Calculated formation energy and Debye temperature of crystals that contain vanadium

The table lists the formation energy and Debye temperature of 16 crystals that contain vanadium. All values were calculated with PET-OMat-S in UPET.

| crystal | formation energy (eV/atom) | elastic Debye temperature (K) |
|---|---|---|
| LaVMo2 (P2/m) | 0.4463 | 239 |
| Hf7V (P-6m2) | 0.0976 | 233 |
| TaV2W (Heusler) | -0.0088 | 206 |
| V2Al3As3 (R32) | -0.0367 | 326 |
| V2SiN (P4/mmm) | -0.0756 | 537 |
| TiVSiGe (Cm) | -0.3443 | 441 |
| V4Co4Si3Sn (P-43m) | -0.4038 | 507 |
| TaNbV2C4 (C2/m) | -0.4879 | 690 |
| Nb2V2Si4As3P (I4mm) | -0.5144 | 559 |
| Ta2VC3 (Immm) | -0.5554 | 581 |
| V2PSe (P-6m2) | -0.6480 | 526 |
| VMoP2 (P3m1) | -0.7354 | 625 |
| VWN2 (Pmm2) | -0.7859 | 656 |
| TaVN (P4/nmm) | -0.8870 | 491 |
| Ta3NbV2N6 (P-6) | -1.0536 | 572 |
| ZrHfV2N4 (Cmmm) | -1.3502 | 605 |

Compare the formation energy with the Debye temperature. Where the formation energy is higher, the Debye temperature tends to be lower. The tendency does not hold for TaNbV2C4 and TaVN. The formation energy of TaNbV2C4 is -0.4879 eV/atom, that of TaVN is -0.8870 eV/atom. The Debye temperature of TaNbV2C4 is 690 K, that of TaVN is 491 K, so it is higher for TaNbV2C4. VMoP2 and Ta3NbV2N6 also depart from the tendency: VMoP2 has the higher formation energy (-0.7354 eV/atom against -1.0536 eV/atom), yet its Debye temperature is higher (625 K against 572 K). The formation energy ranges from -1.3502 eV/atom for ZrHfV2N4 to 0.4463 eV/atom for LaVMo2.